## Calculated minimum direct gaps across crystals of space group Imm2

Using HSE06 in VASP 6.6.1, we calculated the minimum direct gaps of 10 crystals of space group Imm2, and the results are listed below. Before these calculations, the crystal structures were relaxed with PBEsol. Mean atomic mass needs no calculation of the crystal. It is fixed by the formula.

| crystal | mean atomic mass (u) | minimum direct gap (eV) |
|---|---|---|
| ZnCdHgTe3 | 127 | 1.119 |
| Sc2Al2GaSb5 | 82 | 1.298 |
| Al2GaAs3 | 58 | 2.265 |
| YScInN3 | 48 | 2.722 |
| Al2BAs3 | 48 | 1.750 |
| YScGaN3 | 41 | 2.789 |
| Al3B2As3P2 | 39 | 1.117 |
| YScAlN3 | 34 | 2.290 |
| YScBN3 | 31 | 1.786 |
| GaB2P3 | 31 | 1.482 |

Of all entries, YScGaN3 has the largest minimum direct gap at 2.789 eV, and Al3B2As3P2 has the smallest minimum direct gap at 1.117 eV. In this table, mean atomic mass and minimum direct gap show no clear relation to each other.

A mean minimum direct gap of 2.397 eV applies to the 4 crystals that contain yttrium, against 1.505 eV for all other entries. The series YScBN3 1.786 eV, YScAlN3 2.290 eV, YScGaN3 2.789 eV, YScInN3 2.722 eV swaps a single element for the next one down the same group, and the minimum direct gap goes up at some steps and down at others.